**Table of maximum atomic spin moment and gap between filled and empty levels for point defects in crystals that contain indium**

The maximum atomic spin moment and gap between filled and empty levels shown here were obtained from PBEsol+D3(BJ) calculations in SIESTA for 8 point defects in crystals that contain indium. Before these calculations, all structures had been relaxed with PBEsol.

| crystal | crystal structure | defect | max. spin moment of an atom (μB) | gap between filled and empty levels (eV) |
|---|---|---|---|---|
| AlInO3 | R32 | N-doped, cell of 40 atoms | 0.67 | 0.548 |
| GaInO3 | R32 | N-doped, cell of 40 atoms | 0.65 | 0.522 |
| Sr2In2O5 | Ima2 | 5% P | 0.46 | 0.226 |
| AlGaIn2O6 | P-6m2 | In vacancy, cell of 29 atoms | 0.36 | 0.021 |
| Zn3AlInO6 | R3m | Zn vacancy (site 2 of 3), cell of 32 atoms | 0.44 | 0.000 |
| AlInCdO4 | Cm | In vacancy, −1.6% biaxial strain in the (11-20) plane, cell of 27 atoms | 0.44 | 0.000 |
| Al2GaInO6 | Cm | Al vacancy (6-fold site), cell of 29 atoms | 0.62 | 0.000 |
| GaIn4As2P3 | R3m | P-on-In antisite (site 1 of 4), cell of 30 atoms | 0.00 | 0.000 |

Crystals with a larger maximum atomic spin moment tended to have a larger gap between filled and empty levels as well. An exception to this was the Al vacancy in Al2GaInO6: its maximum atomic spin moment (0.62 μB) was larger than that of the In vacancy in AlGaIn2O6 (0.36 μB), but its gap between filled and empty levels (0.000 eV) was smaller than that of the In vacancy in AlGaIn2O6 (0.021 eV).